The following table gives the formation energy and band gap of 17 crystals of space group Cm, as calculated with r2SCAN in GPAW.

```
crystal,formation energy (eV/atom),band gap (eV)
Si7Ge3Pb2,0.195,0.000
In6Sb3As2P,-0.069,0.000
Ge3Sb2Te3Se3,-0.097,0.516
VMoGe3As,-0.123,0.000
Al3GaIn2Sb5As,-0.288,0.661
CuAgGeS3,-0.357,0.000
B6AsP5,-0.408,1.328
Zn2Cd2HgTe5,-0.489,0.930
Al5Sb2P3,-0.509,0.986
ZrHfTi2Si8,-0.571,0.000
Cd2TeSe,-0.644,0.940
Cd5PbS6,-0.738,1.391
Cd3SeS2,-0.795,1.323
Ti5Se3S,-1.242,0.000
YScAl2N4,-1.522,1.460
TaVMoO8,-2.479,1.316
Sc2TiGeO7,-3.157,4.693
```

On the whole, the formation energy decreased as the band gap increased, so that crystals with a larger band gap mostly had a lower formation energy. A comparison of B6AsP5 and Ti5Se3S gave a contrary result: B6AsP5 had a larger band gap (1.328 eV, against 0.000 eV for Ti5Se3S), but its formation energy was higher (-0.408 eV/atom, against -1.242 eV/atom). A further exception was Al3GaIn2Sb5As, which had a larger band gap than ZrHfTi2Si8 (0.661 eV against 0.000 eV), yet its formation energy of -0.288 eV/atom was higher than that of ZrHfTi2Si8, at -0.571 eV/atom.